Crystals that contain arsenic: density of states near the Fermi level, density and volume per atom

The table below lists the density of states near the Fermi level, density and volume per atom of 8 crystals that contain arsenic, all calculated with PBE in GPAW.

```
crystal   structure  DOS within 0.2 eV of the Fermi level (states/eV per atom)  density (g/cm³)  volume per atom (Å³)
Ni4BiAs3       Pmm2                                                       0.64            8.725                 15.90
CrAs      NiAs type                                                       0.59            6.495                 16.22
InTlAsBr       Fmmm                                                       0.17            6.348                 31.00
Ga2SbAs         R3m                                                       0.03            5.175                 26.96
ZnGeAs2         R3m                                                       0.17            5.044                 23.69
GaAl3As4       P2/m                                                       0.31            4.918                 19.01
TiInAs2        P3m1                                                       0.69            4.797                 27.04
Cs2ZrAsP       Immm                                                       1.14            3.724                 41.29
```

The density spans from 3.724 g/cm³ for Cs2ZrAsP to 8.725 g/cm³ for Ni4BiAs3. The volume per atom and the density mostly move in opposite directions here. Not every pair fits. InTlAsBr has a volume per atom of 31.00 Å³ and GaAl3As4 one of 19.01 Å³, so the volume per atom of InTlAsBr is larger, but the density of InTlAsBr is higher: 6.348 g/cm³, compared with 4.918 g/cm³ for GaAl3As4. It may seem odd that InTlAsBr is denser than GaAl3As4 while taking up more room per atom. The explanation is the mean atomic mass, which is 119 u for InTlAsBr and 56 u for GaAl3As4. Because density is this mass divided by the volume per atom, the heavier atoms decide the comparison.

PBE usually gives volumes slightly larger than measured ones, and so densities that are slightly too low.